**Table of mean nearest-neighbour distance and electron affinity across films with (001) faces**

For 11 films with (001) faces we calculated the mean nearest-neighbour distance and electron affinity with PBEsol, using the unnamed code. The results are collected in the table below.

```
crystal      crystal structure    film  mean nearest-neighbour distance (Å)  electron affinity (eV)
NbGaO4(001)               P2/c   9.9 Å                                1.885                   4.365
KF(001)              rock salt  21.2 Å                                2.637                   0.683
ZrHfO4(001)            P-42_1m  12.9 Å                                1.996                   2.130
TaGaO4(001)               P2/c  12.4 Å                                1.905                   3.957
ZrO2(001)                 Pnma   4.8 Å                                1.995                   2.562
CuWO4(001)                P2/c   5.0 Å                                1.795                   6.929
Sr3SiO(001)               Pnma   3.5 Å                                2.555                   2.408
TiO2(001)             P4_2/mnm   8.8 Å                                1.798                   3.878
ScVO4(001)              I4_1/a  10.6 Å                                1.785                   5.325
CdO(001)              P4_2/mnm   3.6 Å                                2.038                   4.756
ZnSnO3(001)               C2/m   5.9 Å                                1.930                   5.666
```

Sorting by electron affinity and by mean nearest-neighbour distance gives broadly opposite orders, since crystals with a larger electron affinity tend to have a smaller mean nearest-neighbour distance. When CdO(001) and TiO2(001) are compared, the tendency is reversed: CdO(001) has the larger electron affinity, 4.756 eV against 3.878 eV, yet its mean nearest-neighbour distance is larger, 2.038 Å against 1.798 Å. The largest mean nearest-neighbour distance in the table belongs to KF(001), and the smallest mean nearest-neighbour distance belongs to ScVO4(001).